For 9 crystals that contain aluminium, the maximum atomic spin moment, degree of spin polarisation near the Fermi level and Fermi velocity were calculated with LDA in SIESTA, and the results are collected below. All structures had been relaxed with PBEsol before the properties were calculated with a different method.

| crystal | structure | max. spin moment of an atom (μB) | degree of spin polarisation (%) | mean Fermi velocity (×10⁵ m/s) |
|---|---|---|---|---|
| AlCo | WC type | 0.433 | 2 | 3.9 |
| Mn2AlW | Heusler | 0.521 | 46 | 2.4 |
| AlCo2Cu | P4/mmm | 0.566 | 70 | 1.9 |
| AlCoCuIr | F-43m | 0.743 | 54 | 2.7 |
| AlCoCuRu | F-43m | 0.878 | 36 | 2.7 |
| TaMn2Al | Heusler | 1.119 | 86 | 2.3 |
| AlCo2Ir | Immm | 1.418 | 49 | 2.2 |
| Mn2ZnAl | P4/mmm | 2.515 | 44 | 3.6 |
| MnAlNiAu | Pmmm | 3.053 | 73 | 2.1 |

The highest Fermi velocity belongs to AlCo (3.9 ×10⁵ m/s) and the lowest to AlCo2Cu (1.9 ×10⁵ m/s). Crystals with a higher Fermi velocity tend to have a lower degree of spin polarisation near the Fermi level. One exception is TaMn2Al, which has a higher Fermi velocity than AlCo2Cu (2.3 ×10⁵ m/s against 1.9 ×10⁵ m/s) but a higher degree of spin polarisation near the Fermi level (86 % against 70 %).

These results say nothing about whether every crystal listed can be synthesised, and some are known only as computed structures.